This table gives the minimum direct gaps of 6 crystals of space group P2_1/c as calculated with LDA in GPAW. Before these calculations, the crystal structures had been relaxed with rVV10. No calculation enters the mean atomic mass, which follows from the composition given by each formula.

| crystal | minimum direct gap (eV) | mean atomic mass (u) |
|---|---|---|
| H3CI | 3.2 | 28.39 |
| HgH6C2 | 4.0 | 25.63 |
| H3CBr | 4.1 | 18.99 |
| ZnH6C2 | 4.2 | 10.61 |
| H3CCl | 5.0 | 10.10 |
| H3CF | 6.6 | 6.81 |

Sorted by minimum direct gap, the crystals stand in exactly the reverse of their order by mean atomic mass, without exception.